**Point defects in crystals that contain aluminium, with calculated density of states near the Fermi level, outward shift of the neighbours and maximum shift of a host atom**

Calculations with PBEsol in VASP gave the density of states near the Fermi level, outward shift of the neighbours and maximum shift of a host atom shown here. The table contains 12 point defects in crystals that contain aluminium.

| crystal | crystal structure | defect | DOS within 0.4 eV of the Fermi level (states/eV per atom) | mean outward shift of neighbours (Å) | max. shift of a host atom (Å) |
|---|---|---|---|---|---|
| Al3Rh | Cu3Au type | Al-on-Rh antisite, cell of 32 atoms | 0.326 | 0.0 | 0.026 |
| Al3NiCuPt | I4/mmm | Cu vacancy, cell of 23 atoms | 0.303 | 0.0 | 0.086 |
| Al5Mo | P6_322 | Mo vacancy, cell of 47 atoms | 0.247 | 0.0 | 0.056 |
| Nb2AlCu | Pmmm | Nb-on-Al antisite, cell of 32 atoms | 0.659 | 0.0 | 0.082 |
| Al6Pt6W | Cm | Al vacancy (site 4 of 4), cell of 25 atoms | 0.413 | 0.0 | 0.176 |
| TaNbAl6 | C2/m | Ta-on-Al antisite (next to 8 Al, 3 Nb and 1 Ta), cell of 24 atoms | 0.315 | 0.0 | 0.048 |
| Li5AlAgSn | R3m | Li vacancy (next to 3 Ag, 3 Al, 7 Li and 1 Sn), cell of 31 atoms | 0.340 | -0.1 | 0.208 |
| Al8Cu3Pt | C222 | Al vacancy (next to 11 Al, 2 Cu and 2 Pt), cell of 35 atoms | 0.378 | 0.0 | 0.115 |
| Al2PN | R-3m | Al-on-P antisite, cell of 28 atoms | 0.157 | 0.1 | 0.255 |
| NbAl10Mo | P312 | Al vacancy (site 5 of 5), cell of 35 atoms | 0.514 | 0.0 | 0.119 |
| Al2CuRu | Amm2 | Cu-on-Al antisite (next to 6 Cu and 2 Ru), cell of 24 atoms | 0.357 | 0.0 | 0.069 |
| AlInSbN | P3m1 | N vacancy (next to 1 Al), cell of 31 atoms | 0.234 | -0.6 | 0.623 |

The highest density of states near the Fermi level in the table belongs to the Nb-on-Al antisite in Nb2AlCu, at 0.659 states/eV per atom. The lowest belongs to the Al-on-P antisite in Al2PN, at 0.157 states/eV per atom. Knowing the maximum shift of a host atom of a crystal here gives no clear hint about its density of states near the Fermi level. A mean density of states near the Fermi level of 0.496 states/eV per atom holds for the 3 crystals that contain niobium. The remaining crystals give a mean of 0.306 states/eV per atom.